Calculated values of band gap and effective electron mass for 9 crystals that contain oxygen follow. All runs used LDA+U in Quantum ESPRESSO. Geometries were relaxed with r2SCAN in a preceding step.

```
crystal	structure	band gap (eV)	electron mass (mₑ)
MnSiO3	R-3	3.9	0.396
SrCaHf2O6	Fm-3m	3.7	0.490
SnO2	P4_2/nmc	1.0	0.153
ZrO2	P4_2/nmc	4.0	0.769
HfTiPb2O6	Fm-3m	2.5	0.265
BaTi2SnO6	Amm2	2.0	0.984
MgHf2O5	Cmcm	4.8	0.484
TiO2	P4_2/nmc	2.9	0.843
HfO2	P4_2/nmc	4.6	0.858
```

Effective electron mass and band gap show no clear relation in this table. Some of these crystals exist only on paper, and calculations of this kind cannot show whether all of them can be made.